These are calculated values, not measured ones: minimum direct gaps for 13 crystals of four elements, computed with WC using Quantum ESPRESSO 7.5. These runs start from structures that had already been relaxed with LDA. Unlike the other columns, the mean atomic mass comes from the formula, not from the calculations.

```
crystal,structure,minimum direct gap (eV),mean atomic mass (u)
AlGa3SbAs3,Pmm2,0.457,72.83
AlGa3SbP3,Pmm2,0.725,56.35
Cs2Zn3TeN2,P6/mmm,0.736,77.20
Ga2Cd3SiO8,Cm,0.764,45.20
La2BrNF2,P-6m2,1.888,68.29
BaSrTi2O6,Fm-3m,1.921,41.67
BaTi2PbO6,Fm-3m,2.014,53.63
Y2BrNF2,P-6m2,2.566,51.62
Al2GaInO6,Cm,2.649,33.45
La2ScAlO6,P4/mmm,2.839,44.58
Sr2HfTiO6,Amm2,2.839,49.76
Na2H2SO,Pm,3.300,16.01
Hf2TiSiO8,I-4m2,3.934,46.74
```

There is a tendency for the minimum direct gap to be smaller where the mean atomic mass is higher. The trend breaks for Sr2HfTiO6 and BaSrTi2O6. Although Sr2HfTiO6 has the higher mean atomic mass of the two (49.76 u and 41.67 u), its minimum direct gap is larger, at 2.839 eV against 1.921 eV. The comparison of Hf2TiSiO8 with Al2GaInO6 likewise goes against the trend. The mean atomic mass of Hf2TiSiO8 is higher (46.74 u vs. 33.45 u), yet the minimum direct gap of Hf2TiSiO8 is larger (3.934 eV vs. 2.649 eV). Averaged over the 4 entries that contain gallium, the minimum direct gap is 1.149 eV. The remaining crystals average 2.449 eV.